Each row gives one of 10 crystals of three elements. The columns hold the maximum zone-centre phonon frequency without LO shift, density and minimum optical phonon frequency, as calculated with PET-OMAD-S in UPET.

| crystal | structure | max. phonon at Γ, no LO shift (cm⁻¹) | density (g/cm³) | min. optical phonon at Γ (cm⁻¹) |
|---|---|---|---|---|
| HfMo3N4 | C2/m | 620.3 | 10.57 | 129.88 |
| TiTaCu2 | Pmmm | 255.1 | 10.51 | 98.34 |
| LiPt2S3 | R-3m | 348.8 | 7.42 | 74.69 |
| SrCaSi | Pnma | 240.0 | 2.95 | 72.65 |
| MgZn2S3 | P3m1 | 377.0 | 3.43 | 58.97 |
| Al6Sb5As | Pm | 342.0 | 4.18 | 45.81 |
| Zn5Hg3S8 | Pm | 329.6 | 5.77 | 19.87 |
| GeSn3Pb3 | Cm | 191.3 | 7.01 | 17.20 |
| Ta3WSe8 | Cmmm | 293.0 | 8.51 | -79.95 |
| CsW2N6 | Fd-3m | 899.3 | 6.37 | -141.09 |

The maximum zone-centre phonon frequency without LO shift and the density show no clear relation in this table. The maximum zone-centre phonon frequency without LO shift ranges from 191.3 cm⁻¹ for GeSn3Pb3 to 899.3 cm⁻¹ for CsW2N6. The maximum zone-centre phonon frequency without LO shift hardly separates LiPt2S3 (348.8 cm⁻¹) from Al6Sb5As (342.0 cm⁻¹). The density does, with 7.42 g/cm³ against 4.18 g/cm³. A negative phonon frequency in this table is to be read as an imaginary one. Where it occurs, this form of the structure is not stable.